**Results for crystals with the wurtzite structure: lattice parameter a and longitudinal speed of sound**

For each of 8 crystals with the wurtzite structure, the workflow calculated the lattice parameter a and longitudinal speed of sound with SevenNet-0+D3(BJ), using SevenNet 0.13.0. The results are collected in the following table.

| crystal | a (Å) | longitudinal speed of sound (km/s) |
|---|---|---|
| ZnSe | 3.998 | 4.22 |
| CdTe | 4.611 | 2.98 |
| CdS | 4.151 | 4.02 |
| ZnO | 3.265 | 5.83 |
| InN | 3.551 | 5.17 |
| GaN | 3.197 | 7.09 |
| AlN | 3.107 | 10.11 |
| CdSe | 4.331 | 3.45 |

If the table is sorted by lattice parameter a, the crystals appear in exactly the opposite sequence to the one given by longitudinal speed of sound. Of the crystals in the table, AlN has the highest longitudinal speed of sound, at 10.11 km/s, and CdTe the lowest longitudinal speed of sound, at 2.98 km/s.